### Computed density of states near the Fermi level and formation energy across crystals of three elements

Below are the density of states near the Fermi level and formation energy for 10 crystals of three elements, calculated with PBEsol as implemented in CP2K 2026.2. The mean atomic mass is included for reference and follows from the formula, not from any calculation.

| crystal | structure | mean atomic mass (u) | DOS within 0.2 eV of the Fermi level (states/eV per atom) | formation energy (eV/atom) |
|---|---|---|---|---|
| HfPt2Sn | Heusler | 171.84 | 0.5 | -0.69 |
| AgBiTe2 | R-3m | 143.01 | 0.2 | -0.13 |
| YNbPt2 | Amm2 | 142.99 | 0.6 | -0.77 |
| TaWN2 | Imm2 | 98.20 | 0.3 | -0.95 |
| In2Ni2Ag | P3m1 | 90.98 | 0.6 | -0.05 |
| TaNbSe8 | P422 | 90.56 | 0.3 | -0.54 |
| GaAuO2 | R-3m | 74.67 | 0.1 | -1.18 |
| TiMoSi | P3m1 | 57.30 | 0.6 | -0.10 |
| NbRuO4 | Cmmm | 43.00 | 0.7 | -1.86 |
| Al5CoCu | Cm | 36.77 | 0.4 | -0.20 |

The density of states near the Fermi level is highest for NbRuO4, at 0.7 states/eV per atom, and lowest for GaAuO2, at 0.1 states/eV per atom. The density of states near the Fermi level does not follow the mean atomic mass in any clear way in this set. Despite a very similar mean atomic mass, 143.01 u and 142.99 u, the density of states near the Fermi level of AgBiTe2 (0.2 states/eV per atom) is clearly different from that of YNbPt2 (0.6 states/eV per atom).